The electron affinity, band gap and ionisation energy of films with (010) faces

Below are calculated electron affinity, band gap and ionisation energy for 7 films with (010) faces. The calculations used optB88-vdW and ran in SIESTA 5.4.2. The atom positions and cell shapes come from an earlier relaxation with r2SCAN.

```
crystal           crystal structure    film  electron affinity (eV)  band gap (eV)  ionisation energy (eV)
MgZnO2(010)                  Pmc2_1  16.8 Å                   3.217          1.844                   5.061
Cd5Se2S3(010)                    Cm   8.4 Å                   4.282          1.667                   5.949
GaIn3Sb2As2(010)                 Cm   8.8 Å                   3.981          0.798                   4.779
SnPb4Te2S3(010)                I4mm   6.2 Å                   3.269          0.668                   3.937
Ge2Sb2Te5(010)                   Cm  12.0 Å                   4.094          0.509                   4.603
Al4CO4(010)                  Cmc2_1   8.6 Å                   5.209          0.478                   5.687
Sc3AlN4(010)                   C2/m   4.6 Å                   3.110          0.411                   3.521
```

Al4CO4(010) has the largest electron affinity in the table, at 5.209 eV. Sc3AlN4(010) has the smallest, at 3.110 eV. There is a clear trend. A higher ionisation energy tends to come with a larger electron affinity. A few crystals may break it. MgZnO2(010) and Ge2Sb2Te5(010) go against the trend. The ionisation energy is 5.061 eV for MgZnO2(010) and 4.603 eV for Ge2Sb2Te5(010). But the electron affinity is 3.217 eV for MgZnO2(010) and 4.094 eV for Ge2Sb2Te5(010), so it is smaller for MgZnO2(010).